**Surface energy, ionisation energy, band gap and electron affinity of films that contain lanthanum**

The surface energy, ionisation energy, band gap and electron affinity tabulated here were calculated for 20 films that contain lanthanum. The calculations used PBE and were run in VASP 6.6.1.

| crystal | crystal structure | film | surface energy (J/m²) | ionisation energy (eV) | band gap (eV) | electron affinity (eV) |
|---|---|---|---|---|---|---|
| LaTiTaO6(11-20) | P312 | 5.3 Å | 0.8 | 6.95 | 3.1 | 3.9 |
| LaAsO3(001) | P2_1/m | 12.1 Å | 0.4 | 5.03 | 2.7 | 2.4 |
| LaSO(110) | Cmce | 10.9 Å | 0.8 | 3.70 | 1.8 | 1.9 |
| LaH3(110) | Fm-3m | 9.8 Å | 0.8 | 2.46 | 0.7 | 1.7 |
| LaCuO2(11-20) | R-3m | 5.8 Å | 0.7 | 3.31 | 1.7 | 1.6 |
| LaAgO2(11-20) | P6_3/mmc | 3.8 Å | 0.5 | 4.72 | 2.7 | 2.0 |
| LaTaO4(010) | Cmc2_1 | 15.0 Å | 0.7 | 6.12 | 3.3 | 2.8 |
| La2ZnP2Te(11-20) | P-6m2 | 6.9 Å | 0.6 | 4.04 | 0.8 | 3.3 |
| LaY4N5(11-20) | R-3m | 3.5 Å | 1.3 | 2.65 | 0.8 | 1.8 |
| LaSeBr(010) | Pnma | 9.0 Å | 0.1 | 6.32 | 2.1 | 4.3 |
| NaLaSeO(11-20) | R3m | 16.0 Å | 0.3 | 3.95 | 1.7 | 2.3 |
| LaLuO3(010) | P2_1/m | 3.8 Å | 0.8 | 4.72 | 3.1 | 1.6 |
| NaLaO2(110) | I4_1/amd | 5.1 Å | 1.2 | 3.04 | 1.1 | 1.9 |
| La2SO2(11-20) | P-3m1 | 8.1 Å | 0.8 | 4.22 | 2.5 | 1.7 |
| LaAl2BiO6(100) | I-42m | 10.7 Å | 1.1 | 6.08 | 2.6 | 3.5 |
| LaCuTeO(100) | P4/nmm | 4.2 Å | 0.4 | 3.59 | 0.9 | 2.7 |
| RbLaCl4(11-20) | R-3m | 5.1 Å | 0.1 | 7.01 | 4.4 | 2.6 |
| LaCuSO(100) | P4/nmm | 8.0 Å | 0.7 | 3.99 | 1.7 | 2.3 |
| LaInCu2O4(010) | C2/m | 9.1 Å | 0.6 | 3.99 | 1.2 | 2.8 |
| La2ScAlO6(11-20) | R-3 | 8.4 Å | 1.0 | 5.82 | 3.7 | 2.2 |

In terms of ionisation energy, RbLaCl4(11-20) (7.01 eV) and LaH3(110) (2.46 eV) mark the two ends of the range. The band gap and the ionisation energy broadly rise together: entries whose band gap is larger mostly have an ionisation energy that is higher too. LaCuO2(11-20) and La2ZnP2Te(11-20) illustrate an exception: the band gap of LaCuO2(11-20) (1.7 eV) is larger than that of La2ZnP2Te(11-20) (0.8 eV), but the ionisation energy of LaCuO2(11-20) (3.31 eV) is lower than that of La2ZnP2Te(11-20) (4.04 eV).